For 12 crystals of space group C222, the table gives the Debye temperature, Young's modulus and mean nearest-neighbour distance. These are calculated values, obtained with PBEsol in the unnamed code.

```
crystal	elastic Debye temperature (K)	Young's modulus (GPa)	mean nearest-neighbour distance (Å)
Hf2TiO6	177.3	25.8	1.86
AlGa2In3P6	357.1	100.9	2.42
AlGa3In2As6	298.9	90.1	2.49
AlGa2In3As6	281.4	83.2	2.51
NbMo2Si6	702.1	382.6	2.54
WMo2Si6	638.3	387.5	2.55
W2MoSi6	591.6	387.6	2.55
Ti2TaSi4Ge2	591.8	309.8	2.56
TaV2Ge6	475.2	272.1	2.58
Ti2VGe6	512.1	252.0	2.61
Ga2InSb3	226.5	65.2	2.68
AlGa2In3Sb6	220.7	61.5	2.71
```

Of all the crystals in the table, AlGa2In3Sb6 has the largest mean nearest-neighbour distance, 2.71 Å, and Hf2TiO6 the smallest, 1.86 Å. If we sort the crystals by Young's modulus, their mean nearest-neighbour distance follows no clear pattern. A clear trend appears in AlGa2In3P6 2.42 Å, AlGa2In3As6 2.51 Å, AlGa2In3Sb6 2.71 Å: as one element moves down its group, the mean nearest-neighbour distance goes up at each step.